## Maximum shift of a host atom, outward shift of the neighbours and maximum gap near the Fermi level for a set of point defects in crystals that contain tellurium

This table contains the maximum shift of a host atom, outward shift of the neighbours and maximum gap near the Fermi level of 11 point defects in crystals that contain tellurium. All values were obtained from calculations with PBEsol in VASP.

```
crystal,crystal structure,defect,max. shift of a host atom (Å),mean outward shift of neighbours (Å),max. gap near the Fermi level (eV)
Sb4Te5Se,–,"Sb vacancy (next to 1 Se and 5 Te), sheet, cell of 19 atoms",1.4,-0.05,0.4
GeTe,R3m,"Te vacancy, cell of 31 atoms",0.7,-0.52,0.2
MgCd4Te4Se,Cm,"Cd vacancy (site 2 of 4), cell of 29 atoms",0.3,-0.21,1.1
MgHgTe2,R3m,"Te-on-Hg antisite, cell of 28 atoms",0.3,0.17,0.7
HgCdTe2,R3m,"Te-on-Hg antisite, cell of 28 atoms",0.3,0.16,0.4
Zn2TeS,R3m,"S-on-Te antisite, cell of 28 atoms",0.2,-0.22,0.5
NaSbTeSe,R3m,"Se-on-Sb antisite, cell of 28 atoms",0.2,0.07,0.3
SnPb4Te5,C2/m,"Pb vacancy (site 2 of 2), cell of 29 atoms",0.2,0.00,0.6
BiSbTe3,–,"Sb-on-Te antisite (next to 3 Bi and 3 Sb), sheet, cell of 20 atoms",0.2,-0.06,0.6
Zn4CdTe4Se,R3m,"Cd-on-Te antisite (site 4 of 4), cell of 30 atoms",0.1,0.04,0.2
BiSb3Te6,–,"Sb-on-Te antisite (site 4 of 6), sheet, cell of 20 atoms",0.1,-0.06,0.5
```

No clear connection between the maximum shift of a host atom and the maximum gap near the Fermi level can be discerned in these data.